### Sheets that contain tellurium compared by ionisation energy, minimum direct gap and electron affinity

Calculated values of ionisation energy, minimum direct gap and electron affinity for 9 sheets that contain tellurium are collected in the table. The calculations used LDA in PySCF. All structures come from an earlier relaxation with r2SCAN+D3(BJ), a different method.

| crystal | form | ionisation energy (eV) | minimum direct gap (eV) | electron affinity (eV) |
|---|---|---|---|---|
| WTeSe | 4 layers | 4.27 | 1.3 | 3.658 |
| WMoTe2S2 | 3 layers | 4.99 | 1.2 | 3.971 |
| BiSbTe3 | single layer | 5.38 | 1.0 | 4.625 |
| Sb2Te3 | single layer | 5.21 | 0.9 | 4.539 |
| In2TeSe | 2 layers | 5.64 | 0.8 | 4.936 |
| Bi2TeSe2 | 2 layers | 5.73 | 0.7 | 5.042 |
| HgPbTe2 | parallel, Te over a hollow | 5.39 | 0.6 | 4.920 |
| Bi4Sb2Te9 | 2 layers | 5.22 | 0.5 | 4.720 |
| Sb2Te2Se | 2 layers | 5.18 | 0.4 | 4.787 |

Crystals with a larger minimum direct gap mostly have a smaller electron affinity, though not without exceptions. In2TeSe runs against this: its minimum direct gap is larger than that of Bi4Sb2Te9 (0.8 eV against 0.5 eV), yet its electron affinity, 4.936 eV, is larger than the 4.720 eV of Bi4Sb2Te9. At the top of the range, WTeSe reaches a minimum direct gap of 1.3 eV. At the bottom stands Sb2Te2Se with 0.4 eV.